**Crystals that contain indium compared by density, formation energy and mean nearest-neighbour distance**

We start from 7 crystals that contain indium. For each of them the table gives the density, formation energy and mean nearest-neighbour distance, calculated at the PET-MAD-S 1.6 level with UPET.

```
crystal              density (g/cm³)  formation energy (eV/atom)  mean nearest-neighbour distance (Å)
CuInS2 (R3m)                     5.1                       −0.58                                2.365
In2CdS4 (Ama2)                   4.2                       −0.78                                2.467
In3AsP2 (Imm2)                   5.0                       −0.38                                2.569
AlGaIn2Sb4 (P-4m2)               5.3                       −0.23                                2.719
AlGaInBiSb4 (I-4)                5.5                       −0.04                                2.758
InAg (P3m1)                      8.7                        0.05                                2.895
Na8InAg3Pb4 (P-6m2)              5.4                       −0.16                                3.094
```

No crystal in the table exceeds Na8InAg3Pb4 in mean nearest-neighbour distance (3.094 Å), and none falls below CuInS2 (2.365 Å). Compare the mean nearest-neighbour distance with the formation energy: where one is larger, the other is usually higher too. The tendency does not hold for In2CdS4 and CuInS2. The mean nearest-neighbour distance of In2CdS4 is larger, 2.467 Å against 2.365 Å, but its formation energy, −0.78 eV/atom, is lower than that of CuInS2, −0.58 eV/atom.